# Band gaps of selected crystals that contain selenium

Using HSE06 within VASP, we calculated the band gaps of 7 crystals that contain selenium. The results are collected in the table. Structural relaxation preceded the present calculations and was carried out with LDA. The mean atomic mass is fixed by the chemical formula and therefore does not depend on the calculations.

| crystal | structure | band gap (eV) | mean atomic mass (u) |
|---|---|---|---|
| SiSe2O6 | P2_1/c | 5.829 | 31 |
| ZnSe | wurtzite | 2.767 | 72 |
| ZnCdSe2 | P3m1 | 1.944 | 84 |
| Zn5HgSe6 | P3m1 | 1.478 | 83 |
| CdHg3Pb2Se3S3 | P31m | 0.202 | 122 |
| Na2Au2TeSe | P4mm | 0.180 | 108 |
| In2Se | Pn-3m | 0.000 | 103 |

The largest band gap in the table, 5.829 eV, belongs to SiSe2O6, and the smallest, 0.000 eV, to In2Se. A larger band gap is, for the most part, accompanied by a lower mean atomic mass. One departure from the trend concerns CdHg3Pb2Se3S3 and In2Se: the band gap of CdHg3Pb2Se3S3 is larger (0.202 eV versus 0.000 eV), yet its mean atomic mass (122 u) is higher than that of In2Se (103 u).